Computed ionisation energy and minimum direct gap of films with (100) faces

We compute the ionisation energy and minimum direct gap of 9 films with (100) faces with HSE06@PBE, using GPAW, and collect the results in the table. The crystal structures stem from an earlier PBEsol relaxation.

| crystal | crystal structure | film | ionisation energy (eV) | minimum direct gap (eV) |
|---|---|---|---|---|
| CsRbO2(100) | Imm2 | 10.5 Å | 3.30 | 2.40 |
| Si5Sn(100) | I-4m2 | 7.9 Å, H-capped | 4.83 | 1.50 |
| SrBrF(100) | P4/nmm | 4.2 Å | 7.91 | 5.93 |
| NbGaO4(100) | I-4m2 | 5.7 Å | 7.72 | 3.93 |
| Al2GaN3(100) | Cmc2_1 | 4.7 Å | 6.32 | 3.04 |
| AlIn2N3(100) | Cmc2_1 | 15.3 Å | 6.03 | 1.93 |
| SiO2(100) | P4_32_12 | 10.1 Å | 8.21 | 4.25 |
| ZrSiO4(100) | I-4m2 | 5.6 Å | 7.12 | 5.26 |
| MgCd2Se3(100) | I-4m2 | 6.4 Å | 6.29 | 2.60 |

The minimum direct gap ranges from 1.50 eV for Si5Sn(100) to 5.93 eV for SrBrF(100). Crystals with a larger minimum direct gap mostly have a higher ionisation energy as well. CsRbO2(100) and Si5Sn(100) run against this tendency: CsRbO2(100) has the larger minimum direct gap of the two (2.40 eV against 1.50 eV), yet its ionisation energy, 3.30 eV, is lower than that of Si5Sn(100), 4.83 eV.